### Results for sheets that contain selenium: band gap, ionisation energy and electron affinity

Calculations with SCAN in VASP 6.6.1 yield the band gap, ionisation energy and electron affinity of 9 sheets that contain selenium, which the table collects. The structures entering these calculations are those obtained earlier by relaxation with PBE+D3(BJ).

```
crystal            form  band gap (eV)  ionisation energy (eV)  electron affinity (eV)
WTeSe          4 layers          0.744                    4.20                   3.457
Sb4Te3Se3      2 layers          0.346                    4.98                   4.638
Bi2Te2Se       3 layers          0.431                    5.08                   4.651
Sb2Se3         2 layers          0.862                    5.12                   4.263
BiSbTe2Se  single layer          0.892                    5.23                   4.341
MoSe2          2 layers          1.240                    5.27                   4.031
As2Se3         2 layers          0.944                    5.41                   4.468
BiSbTeSe2      3 layers          0.549                    5.42                   4.872
InSe       single layer          1.933                    6.25                   4.320
```

Of the crystals in the table, InSe has the highest ionisation energy, 6.25 eV, and WTeSe the lowest ionisation energy, 4.20 eV. In most cases, where the band gap is larger, the ionisation energy is higher too. BiSbTe2Se and BiSbTeSe2 depart from this pattern. The band gap is larger for BiSbTe2Se (0.892 eV) than for BiSbTeSe2 (0.549 eV), yet the ionisation energy of BiSbTe2Se, at 5.23 eV, is lower than the 5.42 eV found for BiSbTeSe2.